Films with (10-10) faces compared by mean nearest-neighbour distance, electron affinity and ionisation energy

Below are mean nearest-neighbour distance, electron affinity and ionisation energy for 9 films with (10-10) faces. All values come from PBEsol calculations run in the unnamed code.

| crystal | crystal structure | film | mean nearest-neighbour distance (Å) | electron affinity (eV) | ionisation energy (eV) |
|---|---|---|---|---|---|
| Ga2InP3(10-10) | P6_3mc | 6.8 Å | 2.3538 | 4.0 | 5.127 |
| CdTe(10-10) | P3_121 | 13.1 Å | 2.7496 | 4.0 | 4.568 |
| Mg2SnS3(10-10) | P-3m1 | 9.8 Å | 2.4827 | 3.4 | 4.242 |
| MgZnSe2(10-10) | R-3m | 7.7 Å | 2.4563 | 4.6 | 4.963 |
| GaAs(10-10) | wurtzite | 13.8 Å | 2.4237 | 4.0 | 4.867 |
| Li3LaBi2(10-10) | – | 12 Å, Li at the surface | 2.8556 | 3.7 | 3.737 |
| AcN(10-10) | wurtzite | 11.0 Å | 2.4107 | 2.0 | 1.978 |
| ZnSnF6(10-10) | R-3 | 7.6 Å | 1.9330 | 6.3 | 8.516 |
| CdSe(10-10) | wurtzite | 7.4 Å | 2.5660 | 4.4 | 5.691 |

Ionisation energy and electron affinity mostly change together, with higher ionisation energies going along with larger electron affinities. Compare Ga2InP3(10-10) and MgZnSe2(10-10). With 5.127 eV, the ionisation energy of Ga2InP3(10-10) is higher than the 4.963 eV of MgZnSe2(10-10), yet its electron affinity, 4.0 eV, is smaller than 4.6 eV. ZnSnF6(10-10) has the highest ionisation energy in the table (8.516 eV), and AcN(10-10) has the lowest ionisation energy (1.978 eV).